**Maximum shift of a host atom and maximum gap near the Fermi level for a set of sulfur vacancies**

Here you will find 12 sulfur vacancies, each with its maximum shift of a host atom and maximum gap near the Fermi level. None of these values are measured. They come from PBE+D3(BJ) calculations run in VASP 6.6.1.

| crystal | crystal structure | defect | max. shift of a host atom (Å) | max. gap near the Fermi level (eV) |
|---|---|---|---|---|
| HfS2 | CdI2 type | S vacancy, +3% biaxial strain in the (0001) plane, cell of 26 atoms | 0.34 | 1.22 |
| Al2SeS | P-6m2 | S vacancy, cell of 31 atoms | 0.17 | 0.74 |
| GaInS2 | P-6m2 | S vacancy (next to 3 In), cell of 31 atoms | 0.23 | 0.64 |
| WSeS | R3m | S vacancy, cell of 35 atoms | 0.10 | 0.64 |
| Sn3SeS5 | P3m1 | S vacancy (site 2 of 5), cell of 35 atoms | 0.71 | 0.64 |
| WS2 | P6_3/mmc | S vacancy, −1.5% biaxial strain in the (0001) plane, cell of 23 atoms | 0.05 | 0.54 |
| W3MoS8 | Imm2 | S vacancy (site 3 of 4), cell of 23 atoms | 0.05 | 0.44 |
| Sn3Se4S2 | P3m1 | S vacancy (site 1 of 2), cell of 35 atoms | 0.68 | 0.40 |
| Sn2Se3S | P3m1 | S vacancy, cell of 23 atoms | 0.65 | 0.32 |
| PtSnS4 | P2/m | S vacancy (next to 2 Pt and 1 Sn), −2.25% biaxial strain in the (001) plane, cell of 23 atoms | 0.22 | 0.31 |
| WMoSe2S2 | P3m1 | S vacancy (site 2 of 4), cell of 35 atoms | 0.08 | 0.29 |
| TiSn3Se3S5 | P3m1 | S vacancy (site 1 of 5), cell of 35 atoms | 0.69 | 0.24 |

We see no clear connection between the maximum gap near the Fermi level and the maximum shift of a host atom of these crystals.